**Results for crystals that contain germanium: densities of states near the Fermi level**

Using SIESTA and AM05, we obtained the densities of states near the Fermi level of 6 crystals that contain germanium, listed in the table that follows. We used structures that had previously been relaxed with LDA. We include the mean atomic mass for reference. It is obtained from the formula, not computed.

| crystal | structure | mean atomic mass (u) | DOS within 0.2 eV of the Fermi level (states/eV per atom) |
|---|---|---|---|
| Mn6ZnGeC2 | P4/mmm | 49.17 | 0.8 |
| In2CdGeO6 | P-6m2 | 51.07 | 0.1 |
| SiGe7 | R3 | 67.06 | 0.1 |
| Ta3SiGe2 | P-3m1 | 119.37 | 0.6 |
| PtGe | Pnma | 133.86 | 0.2 |
| Pd2Pt4Ge3 | Amm2 | 134.56 | 0.2 |

In this table, the mean atomic mass shows no clear dependence on the density of states near the Fermi level.